Crystals that contain tellurium compared by band gaps

Here we collect calculated band gaps for 8 crystals that contain tellurium. The calculations used PW91 and were run in GPAW 26.7.0. The crystal structures had been relaxed with PBEsol before these calculations. The mean atomic mass in the table is not a result of the calculations. It follows directly from the formula.

| crystal | band gap (eV) | mean atomic mass (u) |
|---|---|---|
| Ca2TeSeO6 (Pm) | 2.0 | 38.3 |
| LiYTe2 (R-3m) | 0.8 | 87.8 |
| Zn3TeSe2 (P3m1) | 0.6 | 80.3 |
| Cd2TeSe (P3m1) | 0.2 | 107.8 |
| Li2Ga2Te3Se (Fmm2) | 0.2 | 76.9 |
| Cd3TeSe2 (P3m1) | 0.2 | 103.8 |
| Zn2HgTe2Se (P3m1) | 0.0 | 110.9 |
| Hg3TeSe2 (P3m1) | 0.0 | 147.9 |

For Zn3TeSe2 0.6 eV, Cd3TeSe2 0.2 eV, Hg3TeSe2 0.0 eV, where one element moves down its group and the rest is unchanged, the band gap decreases with each step. The mean atomic mass and the band gap tend to move in opposite directions here: a higher mean atomic mass usually comes with a smaller band gap. Compare LiYTe2 with Li2Ga2Te3Se. Although LiYTe2 has the higher mean atomic mass (87.8 u versus 76.9 u), its band gap of 0.8 eV is larger than the 0.2 eV of Li2Ga2Te3Se.